**Calculated band gap and mean nearest-neighbour distance for films with (11-20) faces that contain arsenic**

The table lists the band gap and mean nearest-neighbour distance of 10 films with (11-20) faces that contain arsenic, all calculated with PBEsol in GPAW.

```
crystal,crystal structure,film,band gap (eV),mean nearest-neighbour distance (Å)
Ga2SbAs(11-20),P3m1,4.2 Å,1.47,2.4613
AlInAsP(11-20),P3m1,8.1 Å,1.44,2.4245
AlGa2As2P(11-20),P3m1,8.0 Å,1.05,2.3980
Zn2AsI(11-20),P3m1,6.2 Å,1.78,2.4356
Al3AsN2(11-20),P3m1,6.5 Å,0.48,1.9467
Co2AsI(11-20),P-6m2,5.4 Å,0.00,2.3257
B3BiSbAs(11-20),P3m1,5.5 Å,0.00,2.1039
Al2AsP(11-20),P3m1,15.7 Å,1.50,2.3777
LiAlSnAs2(11-20),–,"8 Å, Al at the surface",0.00,2.5865
CdSnAs2(11-20),R-3m,6.0 Å,0.00,2.6381
```

The mean nearest-neighbour distance spans from Al3AsN2(11-20), at 1.9467 Å, to CdSnAs2(11-20), at 2.6381 Å. Sorting by mean nearest-neighbour distance does not put the band gap in any recognisable order.